Data set: mean nearest-neighbour distance, minimum direct gap and surface energy of films that contain aluminium

The unnamed code was used with r2SCAN to calculate the mean nearest-neighbour distance, minimum direct gap and surface energy of the 10 films that contain aluminium tabulated below.

```
crystal            crystal structure    film  mean nearest-neighbour distance (Å)  minimum direct gap (eV)  surface energy (J/m²)
Al3SbAs2(11-20)                 P3m1   6.2 Å                                 2.48                    0.480                    0.8
AlGa2InSb4(11-20)                R3m   6.6 Å                                 2.67                    0.614                    0.6
AlGaIn2P4(010)                    Cm   6.0 Å                                 2.39                    0.939                    0.9
Al3Ga3Sb2As4(010)                 Cm  18.8 Å                                 2.48                    1.052                    0.8
GaAlSb2(110)                   I-42d  17.4 Å                                 2.65                    1.190                    0.6
Al6SbAs3P2(010)                   Cm  12.1 Å                                 2.40                    1.833                    0.8
AlGa3P2N2(010)                    Cm   7.0 Å                                 1.99                    2.024                    0.9
Mg2AlAgS4(100)                 I-42m   8.5 Å                                 2.29                    2.092                    1.0
AlP(11-20)                  wurtzite  13.5 Å                                 2.34                    2.293                    0.9
LaAlO3(11-20)                   R-3c  10.7 Å                                 1.97                    4.276                    1.5
```

As a rule, though not without exception, a larger minimum direct gap is accompanied by a smaller mean nearest-neighbour distance in this set. GaAlSb2(110) and AlGaIn2P4(010) go against this tendency. The minimum direct gap of GaAlSb2(110) is larger (1.190 eV compared with 0.939 eV), but its mean nearest-neighbour distance, at 2.65 Å, is larger than the 2.39 Å of AlGaIn2P4(010).